The table below lists the formation energy, bulk modulus and elastic constant C11 of 17 crystals of space group P-6m2, all of which I calculated with MACE-MPA-0 in MACE 0.3.16.

| crystal | formation energy (eV/atom) | bulk modulus (GPa) | C11 (GPa) |
|---|---|---|---|
| W4MoN5 | -0.2940 | 476.1 | 760 |
| HfTa8AlC6 | -0.5796 | 268.9 | 448 |
| ZrHfW2N4 | -0.7678 | 223.8 | 367 |
| TiCo4Ge | -0.1727 | 198.8 | 303 |
| Ti4AlAsC2 | -0.8303 | 152.5 | 281 |
| VPd4Ge | -0.2619 | 151.0 | 207 |
| Mn2Co2SiGe | -0.3306 | 144.7 | 328 |
| Al2InCuO4 | -2.2098 | 143.6 | 271 |
| Au3Pd3Sn2 | -0.2662 | 117.0 | 145 |
| Ni2SnBi | -0.1163 | 88.7 | 137 |
| Cu3Au3Sn2 | 0.0045 | 88.7 | 87 |
| Mn3Fe3Sn2 | 0.0830 | 73.1 | 150 |
| ZnBeS2 | -0.6350 | 70.4 | 164 |
| Sc4GaIn | -0.4194 | 68.1 | 116 |
| Na2SrSnO4 | -1.8749 | 61.6 | 79 |
| Sc2GaInSe6 | -0.9388 | 55.1 | 74 |
| BaLiBi | -0.7917 | 23.9 | 50 |

The elastic constant C11 ranges from 50 GPa for BaLiBi to 760 GPa for W4MoN5. I see a general tendency for the elastic constant C11 to be higher in crystals whose bulk modulus is higher. Ni2SnBi has a higher bulk modulus than ZnBeS2 (88.7 GPa against 70.4 GPa), yet its elastic constant C11 is lower: 137 GPa against 164 GPa. I compared the 5 crystals that contain tin with the remainder. Their mean elastic constant C11 is 120 GPa, that of the others 281 GPa.